Computed band gaps of crystals with the zinc-blende structure

For 15 crystals with the zinc-blende structure, the band gaps listed in the table are results of calculations carried out with SIESTA at the LDA level. The geometries entering these calculations stem from an earlier relaxation with PBEsol. Only the mean atomic mass is independent of the calculations, being determined by the formula alone. Band gaps obtained with LDA generally fall below the measured values.

\begin{tabular}{lrr}
\hline
crystal & mean atomic mass (u) & band gap (eV) \\
\hline
BAs & 43 & 1.3 \\
GaSb & 96 & 0.0 \\
GaBi & 139 & 0.0 \\
BP & 21 & 1.2 \\
CrSb & 87 & 0.0 \\
InAs & 95 & 0.0 \\
GaN & 42 & 1.9 \\
GaP & 50 & 1.5 \\
NiSi & 43 & 0.0 \\
InSb & 118 & 0.0 \\
AlP & 29 & 1.4 \\
AlN & 20 & 3.3 \\
BeTe & 68 & 2.4 \\
InP & 73 & 0.6 \\
HfC & 95 & 0.2 \\
\hline
\end{tabular}

Those 3 crystals in the table that contain antimony show a mean band gap of 0.0 eV, the rest one of 1.1 eV. On the whole, the mean atomic mass and the band gap move in opposite directions: where the mean atomic mass is higher, the band gap is usually smaller. One departure from the trend concerns BeTe and BP. Although the mean atomic mass of BeTe is higher, at 68 u compared with 21 u, its band gap is larger, 2.4 eV against 1.2 eV.